# Calculated density and volume per atom for crystals of space group P4/mmm

This table holds the calculated density and volume per atom of 13 crystals of space group P4/mmm. The calculations were done in SIESTA at the PBEsol level. Keep in mind that the mean atomic mass comes from the chemical formula, not from the calculations.

```
crystal,mean atomic mass (u),density (g/cm³),volume per atom (Å³)
Sr2ZrTiO6,41,5.2,13.0
Ba2ZrPbO6,67,7.3,15.3
Cu2AuSn,111,11.8,15.6
AuPd,152,16.0,15.8
AgPt,151,15.9,15.8
TiTaNbAl5,57,5.9,16.0
TiTaAl2,71,7.3,16.1
Al2Ru,52,5.1,16.8
ZnSnS2,62,5.6,18.3
Li2ICl,44,3.3,21.9
RbCu4Te3,90,6.5,23.2
Mg4PbAs2P2,57,3.9,24.7
Ba2TeSe,120,5.2,38.8
```

AuPd has the highest density of all entries (16.0 g/cm³), while Li2ICl has the lowest (3.3 g/cm³). In most cases, the crystal with the higher density also has the higher mean atomic mass. An exception: Ba2ZrPbO6 has a density of 7.3 g/cm³ and Ba2TeSe one of 5.2 g/cm³, so the density of Ba2ZrPbO6 is higher. Even so, the mean atomic mass of Ba2ZrPbO6 (67 u) is lower than that of Ba2TeSe (120 u). Although the atoms of Ba2TeSe are heavier, it is the less dense of the two. The reason is that they take up more room: a volume per atom of 38.8 Å³ against 15.3 Å³ for Ba2ZrPbO6. Density is mean atomic mass over volume per atom, so the extra room more than makes up for the heavier atoms. A similar density does not guarantee a similar mean atomic mass. Al2Ru and Ba2TeSe have 5.1 g/cm³ and 5.2 g/cm³, but 52 u and 120 u.